This table holds calculated values of the formation energy, mean nearest-neighbour distance and minimum direct gap for 15 crystals of three elements, obtained with PBEsol in GPAW 26.7.0.

| crystal | structure | formation energy (eV/atom) | mean nearest-neighbour distance (Å) | minimum direct gap (eV) |
|---|---|---|---|---|
| YAlO3 | P6_3/mmc | -3.318 | 1.9352 | 3.904 |
| ZrHf2O6 | C222 | -3.147 | 1.9471 | 4.676 |
| Ba3TiO5 | I4/mcm | -2.941 | 2.2183 | 2.646 |
| Na3GaF6 | Fm-3m | -2.677 | 2.1285 | 5.336 |
| CsHgF3 | cubic perovskite | -2.017 | 2.4794 | 2.779 |
| SiCO4 | I4_1md | -1.824 | 1.4165 | 4.807 |
| BaSeO4 | F-43m | -1.537 | 1.9042 | 3.441 |
| Zr3HfS8 | P-43m | -1.424 | 2.5230 | 0.844 |
| Mg5TeS4 | I4/m | -1.307 | 2.5385 | 2.165 |
| GeCO4 | Cc | -1.304 | 1.4505 | 4.301 |
| Na2CdSe2 | Ibam | -0.850 | 2.7417 | 1.273 |
| ZnCd3S4 | P-43m | -0.679 | 2.4050 | 1.199 |
| TiCu4S4 | I-42m | -0.652 | 2.2919 | 1.728 |
| CaSiAs2 | I-42d | -0.558 | 2.4926 | 1.191 |
| Cd3HgS4 | Pm | -0.535 | 2.5222 | 0.632 |

The table shows a general tendency for the mean nearest-neighbour distance to decrease as the minimum direct gap increases, although not in every case. An exception is Na3GaF6: its minimum direct gap of 5.336 eV is larger than that of BaSeO4 (3.441 eV), while its mean nearest-neighbour distance of 2.1285 Å is larger than that of BaSeO4 (1.9042 Å). Averaged over the 5 crystals that contain sulfur, the minimum direct gap is 1.314 eV, compared with 3.435 eV for the rest.